Calculated elastic constant C12, density of states near the Fermi level and lattice parameter a of crystals with the half-Heusler structure

I calculated the elastic constant C12, density of states near the Fermi level and lattice parameter a of 6 crystals with the half-Heusler structure with PBE, using CP2K 2026.2, and collect the results in the table below.

```
crystal  C12 (GPa)  DOS within 0.2 eV of the Fermi level (states/eV per atom)   a (Å)
VNiSi        129.8                                                       1.30  5.4816
AlGaCo        88.5                                                       0.67  5.6686
NbPtSi       163.7                                                       1.38  6.0177
MnIrSb       101.3                                                       0.56  6.1527
CuPtSb       111.0                                                       0.53  6.1865
LuPtBi        68.2                                                       0.08  6.7016
```

Crystals with a higher elastic constant C12 tend to have a higher density of states near the Fermi level as well, although the trend is not strict. The trend breaks down for CuPtSb relative to AlGaCo. Its elastic constant C12 is higher, at 111.0 GPa against 88.5 GPa, but its density of states near the Fermi level is lower, at 0.53 states/eV per atom against 0.67 states/eV per atom. In this set, the elastic constant C12 is highest for NbPtSi and lowest for LuPtBi, at 163.7 GPa and 68.2 GPa respectively.